The net spin moments per atom of 16 crystals of space group C2/m that contain oxygen are given below. These values come from calculations with r2SCAN in VASP. Before these calculations, all structures had been relaxed with PBE+U. The mean atomic mass is not a calculated result. It follows directly from the chemical formula.

| crystal | mean atomic mass (u) | net moment per atom (μB) |
|---|---|---|
| Ba3Ta2FeO9 | 64.9 | 0.267 |
| V3FeHgO10 | 38.0 | 0.267 |
| K2Ni3Se4O12 | 36.3 | 0.095 |
| Na3Ni2IrO6 | 39.5 | 0.001 |
| Lu2Y3V2O12 | 47.9 | 0.052 |
| Li3Co3TeO8 | 30.2 | 0.133 |
| Cs2Rb4Fe2O5 | 61.5 | 0.000 |
| Ni2Ge2O7 | 34.1 | 0.182 |
| K2CoS2O6 | 27.0 | 0.000 |
| Na3Ni2BiO6 | 40.9 | 0.333 |
| V2RhMoO8 | 35.7 | 0.250 |
| FeSn3O2F10 | 39.6 | 0.275 |
| K2Ti4Mn2O13 | 28.0 | 0.286 |
| KNaMn4O9 | 28.4 | 0.800 |
| Li3Mn2IrO6 | 34.9 | 0.666 |
| BaMn2FeO6 | 39.9 | 1.201 |

Some crystals here contain manganese, namely 4 of them. Their net spin moment per atom averages 0.738 μB. The rest average 0.155 μB. Now we compare the net spin moment per atom with the mean atomic mass. In this table, no clear relation between them can be seen.